Calculations with PBE+D3(BJ) in VASP gave the mean nearest-neighbour distances of 19 crystals that contain molybdenum. The table shows the results. The formula alone gives the mean atomic mass. No calculation is needed for it.

| crystal | structure | mean nearest-neighbour distance (Å) | mean atomic mass (u) |
|---|---|---|---|
| VWMo2Te8 | Pm | 2.71 | 120.62 |
| HfTa2MoSe8 | P3m1 | 2.60 | 105.68 |
| MoTeSe | C2/m | 2.59 | 100.84 |
| HfMoSe4 | P2/m | 2.58 | 98.39 |
| Mo4Te3SeS4 | P3m1 | 2.52 | 81.15 |
| TiMoSe3S | P3m1 | 2.49 | 68.80 |
| Nb3MoSe4S4 | Pm | 2.48 | 68.23 |
| TiMoSe2S2 | P-6m2 | 2.47 | 60.98 |
| Mo4Se5S3 | Cm | 2.45 | 72.90 |
| TiMo2Se3S3 | P3m1 | 2.45 | 63.65 |
| Zr2WMoS8 | Pm | 2.44 | 59.89 |
| TaMo3Se3S5 | Pm | 2.44 | 72.17 |
| W2Mo2Se3S5 | Pm | 2.43 | 79.73 |
| WMo3Se2S6 | P3m1 | 2.42 | 68.50 |
| Ta2ReMoS8 | Pmm2 | 2.42 | 75.05 |
| TiMo3Se2S6 | Cm | 2.42 | 57.17 |
| TiMo3SeS7 | P3m1 | 2.41 | 53.26 |
| CrMoS4 | P-6m2 | 2.34 | 46.03 |
| MoSnTeO8 | P3m1 | 1.81 | 42.75 |

The smallest mean nearest-neighbour distance belongs to MoSnTeO8 (1.81 Å). The largest belongs to VWMo2Te8 (2.71 Å). The mean nearest-neighbour distance and the mean atomic mass tend to rise together. A larger mean nearest-neighbour distance usually goes with a higher mean atomic mass. TiMoSe2S2 and Ta2ReMoS8 go against this trend. TiMoSe2S2 has the larger mean nearest-neighbour distance of the two, 2.47 Å against 2.42 Å. Yet its mean atomic mass is lower: 60.98 u against 75.05 u.

Some of these crystals exist only on paper. Calculations of this kind do not show which of them can be made.